Volume per atom, formation energy and density in a set of crystals of four elements

The table lists the volume per atom, formation energy and density of 13 crystals of four elements, calculated with PBE in VASP. The column for mean atomic mass follows from the formula of each crystal and does not depend on the calculations.

| crystal | structure | volume per atom (Å³) | formation energy (eV/atom) | mean atomic mass (u) | density (g/cm³) |
|---|---|---|---|---|---|
| ZrNbCN | Pmmm | 11.77 | −1.096 | 52.54 | 7.4 |
| MnCoNi4Pt2 | Pmm2 | 12.52 | −0.134 | 92.35 | 12.2 |
| Ni2Ru2SiGe | P3m1 | 12.58 | −0.277 | 70.04 | 9.2 |
| Al3NiPtIr | P4mm | 13.54 | −0.841 | 87.82 | 10.8 |
| TiNiRuW | P4mm | 14.33 | −0.158 | 97.87 | 11.3 |
| KNaNiF4 | I4mm | 14.49 | −2.315 | 28.11 | 3.2 |
| Ba2RuPbO6 | C2/m | 15.07 | −1.661 | 67.89 | 7.5 |
| Sr2LaBiO6 | P4/mmm | 17.57 | −2.130 | 61.91 | 5.8 |
| Ti3Pt3SiGe2 | C222_1 | 17.62 | −0.894 | 100.24 | 9.4 |
| MgZr4AlC2 | P-6m2 | 18.28 | −0.606 | 55.03 | 5.0 |
| Hf2SeSF4 | P4/mmm | 21.42 | −2.753 | 68.00 | 5.3 |
| ReMoTe2S2 | Imm2 | 22.40 | −0.476 | 100.25 | 7.4 |
| Cs2InAuCl6 | Pmn2_1 | 33.53 | −1.260 | 79.03 | 3.9 |

As a tendency, the density increases with the formation energy, so crystals with a higher formation energy mostly show a higher density. MgZr4AlC2 goes against this tendency: its formation energy is higher than that of Ba2RuPbO6 (−0.606 eV/atom against −1.661 eV/atom), yet its density is lower (5.0 g/cm³ against 7.5 g/cm³). The highest formation energy belongs to MnCoNi4Pt2, at −0.134 eV/atom, while Hf2SeSF4 has the lowest, at −2.753 eV/atom.

Volumes calculated with PBE are usually slightly larger than measured ones, which makes the densities slightly too low.